We consider 9 copper interstitials in crystals that contain oxygen. Their maximum shift of a host atom and defect formation energy were calculated at the PBEsol level with Quantum ESPRESSO and are listed in the table.

```
crystal     crystal structure                             defect  max. shift of a host atom (Å)  defect formation energy (eV)
WO3                    P4/nmm  Cu interstitial, cell of 33 atoms                           0.06                           1.5
LaYTa2O8                   C2  Cu interstitial, cell of 25 atoms                           0.17                           4.1
Mn2O3                    Ia-3  Cu interstitial, cell of 41 atoms                           0.17                           3.0
Cr2O3                    R-3c  Cu interstitial, cell of 41 atoms                           0.20                           4.5
HfTiO4                 Pmc2_1  Cu interstitial, cell of 25 atoms                           0.31                           2.3
Ba3HfTi2O9               Cmm2  Cu interstitial, cell of 31 atoms                           0.49                           4.9
SiPb6O8                P6_3mc  Cu interstitial, cell of 31 atoms                           0.53                           1.6
Ba2HfO4                I4/mmm  Cu interstitial, cell of 36 atoms                           0.55                           4.6
Ga2Cd3O6                  R3m  Cu interstitial, cell of 34 atoms                           1.97                           0.3
```

Among these crystals, the Cu interstitial in Ba3HfTi2O9 has the highest defect formation energy, 4.9 eV, and the Cu interstitial in Ga2Cd3O6 the lowest, 0.3 eV. For these crystals, knowing the defect formation energy says little about the maximum shift of a host atom. Averaged over the 3 crystals that contain hafnium, the defect formation energy is 3.9 eV. For the remaining crystals, the average is 2.5 eV.